**Formation energy and net spin moment per atom for a set of crystals of space group R-3 that contain selenium**

Below are 6 crystals of space group R-3 that contain selenium with their formation energy and net spin moment per atom, as calculated using GPAW 26.7.0 with PBE. Mean atomic masses were derived from the formulas, not obtained from the calculations.

```
crystal     formation energy (eV/atom)  mean atomic mass (u)  net moment per atom (μB)
Mn3SeO6                         -1.112                 33.98                      1.30
La2CoNiSe6                      -1.025                 86.93                      0.10
Cr2Se3                          -0.532                 68.18                      1.20
FeCo3Se8                        -0.291                 72.03                      0.22
Mn5CuSe6                        -0.290                 67.67                      1.72
Fe5CuSe6                        -0.087                 68.05                      0.84
```

The largest net spin moment per atom in the table belongs to Mn5CuSe6 (1.72 μB), the smallest to La2CoNiSe6 (0.10 μB). Net spin moment per atom and mean atomic mass tend to move in opposite directions here, with some exceptions. One exception: Cr2Se3 has the larger net spin moment per atom (1.20 μB against 0.84 μB for Fe5CuSe6), yet its mean atomic mass (68.18 u) is higher than that of Fe5CuSe6 (68.05 u).